Listed here are 15 point defects in crystals that contain oxygen with their distance to the site's neighbours and change in volume per atom, each obtained from an r2SCAN calculation in the unnamed code.

```
crystal,crystal structure,defect,mean distance to neighbours (Å),change in volume (%)
Ta2O5,Pmmn,12.5% Zr,2.09,1.74
IrO2,P4_2/mnm,"Sr-doped, cell of 24 atoms",2.27,5.69
HfO2,P4_2/nmc,"Er-doped, cell of 24 atoms",2.20,0.73
Al2O3,Pbcn,"Ce-doped, cell of 40 atoms",2.29,5.60
La2ScInO6,P2_1/c,"Zr-doped, cell of 40 atoms",2.11,0.20
TiO2,P4_2/mnm,"Cr-doped, cell of 24 atoms",1.92,-1.16
Ca3GeO,Pm-3m,"S-doped, cell of 40 atoms",2.55,4.41
SrSnO3,Pnma,"Al-doped, cell of 40 atoms",1.95,-1.92
Zr3O,P6_322,"F-doped, cell of 24 atoms",2.36,0.81
GdBi2ClO4,P4/mmm,"25% Sn, −3% biaxial strain in the (001) plane",2.09,-1.10
SrCaRu2O6,Amm2,"H-doped, cell of 30 atoms",1.84,-0.44
MgZn2O3,P3m1,"Li-doped, cell of 48 atoms",1.99,-0.73
RuO2,rutile,25% Co,1.91,-4.32
PbO2,Pnma,12.5% S,2.74,18.66
RbReO4,I4_1/a,"Mo-doped, cell of 48 atoms",1.77,0.07
```

Among these crystals, PbO2 with 12.5% S has the largest distance to the site's neighbours (2.74 Å) and Mo-doped RbReO4 the smallest (1.77 Å). Looking across the table, distance to the site's neighbours and change in volume per atom tend to rise together, although the trend is not strict. Against this trend, Al-doped SrSnO3 has a larger distance to the site's neighbours than Mo-doped RbReO4 (1.95 Å and 1.77 Å), but its change in volume per atom of −1.92 % is smaller than the 0.07 % of Mo-doped RbReO4.